**Calculated formation energy, lattice parameter a and elastic constant C12 of crystals of space group P3m1 that contain arsenic**

The table lists the formation energy, lattice parameter a and elastic constant C12 of 8 crystals of space group P3m1 that contain arsenic. All values were calculated with PBEsol in the unnamed code.

| crystal | formation energy (eV/atom) | a (Å) | C12 (GPa) |
|---|---|---|---|
| AlGa5SbAs5 | −0.27 | 4.05 | 47 |
| GaAl3As4 | −0.40 | 4.00 | 49 |
| Y3Sc2InAs6 | −1.21 | 3.98 | 47 |
| Ga2AsN | −0.11 | 3.59 | 72 |
| B3Sb2As | 0.29 | 3.58 | 52 |
| AlWAsC | 0.35 | 3.57 | 151 |
| TaMoAsC | −0.22 | 3.06 | 176 |
| B2AsN | 0.09 | 2.98 | 146 |

Where the lattice parameter a is larger, the elastic constant C12 is mostly lower. GaAl3As4 and Y3Sc2InAs6 do not fit the tendency. The lattice parameter a is 4.00 Å for GaAl3As4 and 3.98 Å for Y3Sc2InAs6. The elastic constant C12 is 49 GPa for GaAl3As4 and 47 GPa for Y3Sc2InAs6, so the elastic constant C12 of GaAl3As4 is higher. A similar lattice parameter a does not mean a similar elastic constant C12. Ga2AsN has 3.59 Å and 72 GPa, while AlWAsC has 3.57 Å and 151 GPa.

Some of these crystals exist only on paper. The calculations do not tell which of them can be made.